### Calculated maximum zone-centre phonon frequency without LO shift and Drude plasma energy for crystals of the Cu3Au type

Listed below are 6 crystals of the Cu3Au type together with their maximum zone-centre phonon frequency without LO shift and Drude plasma energy. All values were obtained from PBEsol calculations performed in the unnamed plane-wave code.

```
crystal  max. phonon at Γ, no LO shift (cm⁻¹)  Drude plasma energy (eV)
Al3Rh                                  369.54                     5.679
TiCu3                                  238.30                     4.758
ZrIr3                                  211.99                     6.248
HfRh3                                  209.80                     6.095
Au3Pd                                  174.45                     7.268
AuSn3                                  119.99                     8.088
```

The maximum zone-centre phonon frequency without LO shift ranges from 119.99 cm⁻¹ for AuSn3 to 369.54 cm⁻¹ for Al3Rh. Across the table, the Drude plasma energy mostly falls as the maximum zone-centre phonon frequency without LO shift rises, though not in every case. Al3Rh and TiCu3 run against the tendency: with a maximum zone-centre phonon frequency without LO shift of 369.54 cm⁻¹ against 238.30 cm⁻¹, Al3Rh has the higher maximum zone-centre phonon frequency without LO shift, whereas its Drude plasma energy, 5.679 eV against 4.758 eV, is higher.